## Crystals of three elements: calculated mean nearest-neighbour distance and maximum atomic spin moment

Using VASP 6.6.1 at the PBE level, we have calculated the mean nearest-neighbour distance and maximum atomic spin moment of 12 crystals of three elements. The results are collected in the table below.

<table>
<tr><th>crystal</th><th>mean nearest-neighbour distance (Å)</th><th>max. spin moment of an atom (μB)</th></tr>
<tr><td>CrAuS2 (R3m)</td><td>2.368</td><td>2.9</td></tr>
<tr><td>Cr3Fe3Sn2 (P-6m2)</td><td>2.471</td><td>2.2</td></tr>
<tr><td>FeSbO3 (R3m)</td><td>1.950</td><td>3.7</td></tr>
<tr><td>MnFe2Co (P4/mmm)</td><td>2.450</td><td>2.4</td></tr>
<tr><td>Co4Cu7Si (P-43m)</td><td>2.346</td><td>1.1</td></tr>
<tr><td>Fe2CoCu (Cmmm)</td><td>2.530</td><td>2.6</td></tr>
<tr><td>MnFePt (Cm)</td><td>2.534</td><td>2.7</td></tr>
<tr><td>K2MnF4 (I4/mmm)</td><td>2.261</td><td>4.5</td></tr>
<tr><td>Mn5HgTe6 (P3m1)</td><td>2.767</td><td>4.4</td></tr>
<tr><td>NaCoO2 (C2/m)</td><td>2.003</td><td>1.6</td></tr>
<tr><td>Mn3O2F4 (Pmn2_1)</td><td>1.976</td><td>4.2</td></tr>
<tr><td>ZnFe3C (Pm-3m)</td><td>2.043</td><td>1.5</td></tr>
</table>

Mn5HgTe6 shows the largest mean nearest-neighbour distance of the set (2.767 Å). At the other end lies FeSbO3, with 1.950 Å. The mean nearest-neighbour distance and the maximum atomic spin moment do not appear to be related in any systematic way here.